## Results for crystals that contain selenium: band gap and effective electron mass

This table gives the band gap and effective electron mass of 8 crystals that contain selenium as calculated with PBE+D3(BJ) in SIESTA. The geometries come from a prior relaxation with PBEsol, a method other than the one used for the properties. The mean atomic mass is given for reference and is obtained from the formula alone. Band gaps calculated with PBE+D3(BJ) are usually smaller than measured ones.

```
crystal	structure	mean atomic mass (u)	band gap (eV)	electron mass (mₑ)
MgCd4Se5	I-4m2	86.9	1.082	0.1
Cd2SeS	P3m1	84.0	0.971	0.1
Al2GaInSe6	Pm	71.2	0.888	0.2
Zn2CdSeS2	P3m1	64.4	0.943	0.1
NaAgB2Se4	I422	58.5	0.889	0.2
Na3AsSe4	P-42_1c	57.5	0.485	0.4
Mg3ZnSe4	R-3m	56.8	1.079	0.3
RbSeCF3	P2_1/c	38.9	3.813	0.5
```

Between the mean atomic mass and the band gap, no consistent trend can be seen here.